The table below gives the formation energies of 19 crystals of four elements, calculated with PBE in CP2K 2026.2. The mean atomic mass is simply derived from the formula and is not a calculated result.

| crystal | structure | formation energy (eV/atom) | mean atomic mass (u) |
|---|---|---|---|
| B6SbP2N3 | P31m | 0.1329 | 24.22 |
| TiPtSiGe | Pmc2_1 | -0.4961 | 85.92 |
| MgZn3CdSe5 | R3m | -0.7903 | 72.77 |
| CsTlBrCl | P4mm | -1.5011 | 113.16 |
| KLiSnN2 | P-4m2 | -0.0005 | 38.55 |
| Zr2AgSbO6 | P4/mmm | -2.0704 | 50.81 |
| Cs2SnPbI6 | Pmn2_1 | -1.1427 | 135.31 |
| HfTi2GeO8 | P422 | -2.5571 | 39.57 |
| CdHgTeS | P2 | -0.2631 | 118.16 |
| TaV2BiO10 | P4 | -1.9286 | 46.56 |
| LuYNi4Si4 | C2/m | -0.8236 | 61.10 |
| TiCrCN | Pmmm | -0.7987 | 31.47 |
| Ca2WSeO8 | I-4 | -2.1089 | 39.25 |
| LiNbGeO5 | Pnma | -2.1759 | 31.56 |
| HfTaSiGe | Pmn2_1 | -0.3072 | 115.04 |
| PdPtRu3Si5 | P4mm | -0.4072 | 74.51 |
| GaIn7As4P4 | Pmm2 | -0.2655 | 81.07 |
| GaAuTeS | R3m | -0.2937 | 106.59 |
| LaLu2AlO6 | P3m1 | -3.0284 | 61.18 |

Across these crystals, the mean atomic mass and the formation energy vary without any clear relation to each other. Although the mean atomic mass of TiCrCN and that of LiNbGeO5 are almost equal, at 31.47 u and 31.56 u, their formation energy differs clearly: -0.7987 eV/atom against -2.1759 eV/atom.